**Crystals of three elements: minimum optical phonon frequency, formation energy, volume per atom and shear modulus**

The minimum optical phonon frequency, formation energy, volume per atom and shear modulus listed here for 7 crystals of three elements are calculated values. We obtained them with SevenNet-0 in SevenNet.

| crystal | structure | min. optical phonon at Γ (cm⁻¹) | formation energy (eV/atom) | volume per atom (Å³) | shear modulus (GPa) |
|---|---|---|---|---|---|
| Sc8P3I3 | C2/m | 51 | -0.9166 | 24.18 | 22.8 |
| Ni2RuSi6 | P-3m1 | 40 | -0.4031 | 13.95 | 12.3 |
| TiNbFe4 | F-43m | 104 | -0.2785 | 12.98 | 53.0 |
| GaFeCo2 | Cmmm | 114 | -0.1633 | 11.79 | 42.1 |
| Nb3Al3C5 | P6_3/mmc | 41 | -0.3669 | 11.59 | 99.7 |
| ThNi2H2 | P6/mmm | -186 | -0.4174 | 11.43 | 30.4 |
| MnFe2Ni9 | P-3m1 | 108 | -0.0457 | 11.12 | 58.2 |

The formation energy ranges from -0.9166 eV/atom for Sc8P3I3 to -0.0457 eV/atom for MnFe2Ni9. As a rule, the formation energy is higher where the minimum optical phonon frequency is higher. This is a tendency, not a strict law. Compare Sc8P3I3 with Ni2RuSi6. Although Sc8P3I3 has the higher minimum optical phonon frequency (51 cm⁻¹, against 40 cm⁻¹), its formation energy of -0.9166 eV/atom is lower than the -0.4031 eV/atom of Ni2RuSi6. If you separate the 3 crystals that contain iron from the others, their mean formation energy is -0.1625 eV/atom, against -0.5260 eV/atom for the remainder. When a frequency in the phonon table is negative, read it as imaginary. This indicates that the crystal is not stable in the structure we computed.